Calculated values: density of states near the Fermi level, work function and mean nearest-neighbour distance of films that contain oxygen

Calculations with PBEsol, performed in VASP, provide the density of states near the Fermi level, work function and mean nearest-neighbour distance of the 9 films that contain oxygen shown below.

```
crystal,crystal structure,film,DOS within 0.2 eV of the Fermi level (states/eV per atom),work function (eV),mean nearest-neighbour distance (Å)
Ti3O2(10-11),R-3c,6.3 Å,0.73,3.0,1.9839
La2BiO2(101),I4/mmm,3.9 Å,0.43,3.1,2.4665
TaWO4(100),–,"10 Å, O at the surface",0.46,4.3,1.9694
CoO(001),rock salt,8.3 Å,1.49,4.5,2.0265
Sn5Se2O8(100),–,"12 Å, Se at the surface",0.10,4.8,2.1265
OsO2(100),rutile,6.7 Å,0.64,5.4,1.9361
TcO2(010),P2_1/c,7.1 Å,0.59,5.7,1.9048
WO2(100),–,"10 Å, O at the surface",0.38,6.0,1.9367
CuAgO4(110),Imma,6.1 Å,0.83,6.9,1.8821
```

The largest work function belongs to CuAgO4(110) (6.9 eV), the smallest to Ti3O2(10-11) (3.0 eV). A larger work function tends to go with a smaller mean nearest-neighbour distance, although the relation is not strict. Compared with Ti3O2(10-11), Sn5Se2O8(100) has a larger work function (4.8 eV versus 3.0 eV) but a larger mean nearest-neighbour distance (2.1265 Å versus 1.9839 Å), contrary to the general pattern.